**Computed formation energy and volume per atom of crystals that contain gallium**

Calculated here with SevenNet-l3i5+D3(BJ) in SevenNet 0.13.0: formation energy and volume per atom of 20 crystals that contain gallium, one row per crystal.

```
crystal	structure	formation energy (eV/atom)	volume per atom (Å³)
Ga3SbO6	R3	-1.6532	11.028
Zn3AlGaO6	R3m	-1.9042	10.996
GaAlN2	Pmn2_1	-1.0752	10.937
AlGa2InSb4	Cm	-0.0703	29.914
Ga3AlN4	Cm	-0.8409	11.212
GaSe	P6_3/mmc	-0.5621	24.590
AlGaIn4N6	P3	-0.3367	14.024
Ga3In4As7	R3m	-0.2112	26.135
AlGa2InSbAs3	Cm	-0.2163	25.900
GaIn3N4	P-43m	-0.1429	14.633
ScAlGa2N4	P-42m	-1.0574	11.932
Ga2SeS	R3m	-0.6343	22.926
Al5GaN6	R3	-1.3890	10.577
LiGaSeS	I2_12_12_1	-1.0182	20.955
MgGaInO4	R3m	-2.0847	11.833
GaInO3	P6_3/mmc	-1.7999	11.788
MgZnAlGa3O8	R3m	-2.2364	10.331
Al3Ga5As4P4	Cm	-0.4206	21.312
Al4GaIn3N8	Cm	-0.7549	12.436
ScGaIn4N6	P3	-0.3906	14.723
```

Set side by side, formation energy and volume per atom mostly move in the same direction, a higher formation energy going with a larger volume per atom. An exception is GaAlN2 against MgGaInO4. Its formation energy is higher (-1.0752 eV/atom against -2.0847 eV/atom), yet its volume per atom is smaller (10.937 Å³ against 11.833 Å³).